### Crystals that contain gold: formation energy, density and mean nearest-neighbour distance

The following values of the formation energy, density and mean nearest-neighbour distance refer to 10 crystals that contain gold and were obtained from WC calculations performed with GPAW.

| crystal | structure | formation energy (eV/atom) | density (g/cm³) | mean nearest-neighbour distance (Å) |
|---|---|---|---|---|
| In2AgAuS4 | I-4 | −0.3630 | 5.8 | 2.4876 |
| CsAu3S2 | P-3m1 | −0.4378 | 7.6 | 2.5708 |
| LaAu2Ge2 | I4/mmm | −0.6590 | 10.9 | 2.7061 |
| ZnAu3 | Cu3Au type | −0.1303 | 16.4 | 2.8618 |
| InAuSn | half-Heusler | −0.2216 | 9.9 | 2.8618 |
| GaAu3 | Cu3Au type | −0.0742 | 16.1 | 2.8899 |
| InAuSn2 | P-6m2 | −0.0839 | 9.0 | 2.8942 |
| MgAu3 | Cu3Au type | −0.4180 | 14.8 | 2.8997 |
| AuSn | Cmmm | −0.0697 | 12.3 | 2.9961 |
| AuSn | CsCl type | −0.0764 | 12.3 | 3.0264 |

With −0.0697 eV/atom, AuSn (Cmmm) shows the highest formation energy of the set, while LaAu2Ge2, with −0.6590 eV/atom, shows the lowest. The mean nearest-neighbour distance and the formation energy tend to increase together: where the mean nearest-neighbour distance is larger, the formation energy is mostly higher too. The tendency does not hold for MgAu3 and ZnAu3. With a mean nearest-neighbour distance of 2.8997 Å, MgAu3 exceeds ZnAu3 (2.8618 Å) in this respect, but its formation energy of −0.4180 eV/atom is lower than that of ZnAu3, which is −0.1303 eV/atom. GaAu3 and MgAu3 have nearly the same mean nearest-neighbour distance, 2.8899 Å and 2.8997 Å, yet differ clearly in formation energy, with −0.0742 eV/atom against −0.4180 eV/atom. A mean formation energy of −0.1129 eV/atom is found for the 4 entries that contain tin, compared with −0.3471 eV/atom for the rest of the table.